Point defects in crystals that contain sulfur: change in volume per atom and distance to the site's neighbours

Listed below are the change in volume per atom and distance to the site's neighbours of 17 point defects in crystals that contain sulfur. All values were obtained from calculations with r2SCAN in the unnamed code.

| crystal | crystal structure | defect | change in volume (%) | mean distance to neighbours (Å) |
|---|---|---|---|---|
| BaAl2Se2S2 | Cccm | P-doped, cell of 28 atoms | 0.40 | 2.35 |
| TiS | WC type | V-doped, cell of 36 atoms | -0.61 | 2.45 |
| ZnCd3SeS3 | Ima2 | Au-doped, cell of 32 atoms | 0.73 | 2.51 |
| ZnS | P6_3mc | Nb-doped, cell of 48 atoms | 0.98 | 2.42 |
| InAgS2 | Pna2_1 | Br-doped, cell of 32 atoms | 2.66 | 2.90 |
| PaSO | half-Heusler | P-doped, cell of 24 atoms | 0.45 | 2.63 |
| AlAg2BS4 | I-4 | In-doped, cell of 40 atoms | 4.06 | 2.44 |
| HgS | zinc blende | 3.7% Cl | 1.14 | 2.91 |
| Mg3TeS2 | P3m1 | Zn-doped, cell of 24 atoms | -1.23 | 2.54 |
| CdHgS2 | Pna2_1 | P-doped, cell of 32 atoms | -0.16 | 2.47 |
| SnS2 | Fd-3m | Li-doped, cell of 24 atoms | -0.26 | 2.66 |
| NbS | WC type | 5.56% Se | 0.77 | 2.59 |
| MgZnCd2TeS3 | Pm | In-doped, cell of 32 atoms | 1.15 | 2.69 |
| ZnCd5Te5S | P3m1 | Cu-doped, cell of 36 atoms | -1.93 | 2.51 |
| Zn2SeS | P-4m2 | Br-doped, cell of 32 atoms | 3.36 | 2.69 |
| Cd6SeS5 | P3m1 | P-doped, cell of 48 atoms | -0.52 | 2.52 |
| CuInS2 | I-42d | 12.5% Mo | 2.06 | 2.31 |

The largest change in volume per atom in the table is found for In-doped AlAg2BS4 (4.06 %), the smallest for Cu-doped ZnCd5Te5S (-1.93 %). No consistent connection is found between the change in volume per atom and the distance to the site's neighbours of the crystals listed. Averaged over the 3 crystals that contain tellurium, the change in volume per atom is -0.67 %, and averaged over the others, 1.08 %.